Volume per atom, formation energy and density across crystals of space group F-43m

Calculations with PET-MAD-S 1.6 in UPET gave the volume per atom, formation energy and density listed here. The table holds 10 crystals of space group F-43m. Note on the mass column: it is taken from the formula, not from the calculations.

| crystal | volume per atom (Å³) | mean atomic mass (u) | formation energy (eV/atom) | density (g/cm³) |
|---|---|---|---|---|
| AlCd2Ag | 19.22 | 90 | 0.13 | 7.769 |
| Li2AlPd | 14.06 | 37 | −0.52 | 4.348 |
| Ag2HgSn | 21.16 | 134 | 0.16 | 10.494 |
| GaInN2 | 13.46 | 53 | −0.31 | 6.556 |
| MgSc4ZnSe8 | 24.34 | 64 | −1.75 | 4.393 |
| Li2GaRh | 13.08 | 47 | −0.51 | 5.918 |
| InAlSb2 | 32.14 | 96 | −0.24 | 4.977 |
| Li2InRh | 15.34 | 58 | −0.42 | 6.269 |
| TiCu4Pt | 12.68 | 83 | −0.31 | 10.852 |
| Li2AlRh | 13.21 | 36 | −0.49 | 4.517 |

Ag2HgSn has the highest formation energy, at 0.16 eV/atom. MgSc4ZnSe8 has the lowest, at −1.75 eV/atom. Crystals with a higher density mostly have a higher formation energy as well. The tendency does not hold for Li2InRh and InAlSb2. The density is 6.269 g/cm³ for Li2InRh and 4.977 g/cm³ for InAlSb2. The formation energy is −0.42 eV/atom for Li2InRh and −0.24 eV/atom for InAlSb2, so lower for Li2InRh. The formation energy in Li2AlRh −0.49 eV/atom, Li2GaRh −0.51 eV/atom, Li2InRh −0.42 eV/atom has no simple trend down the group.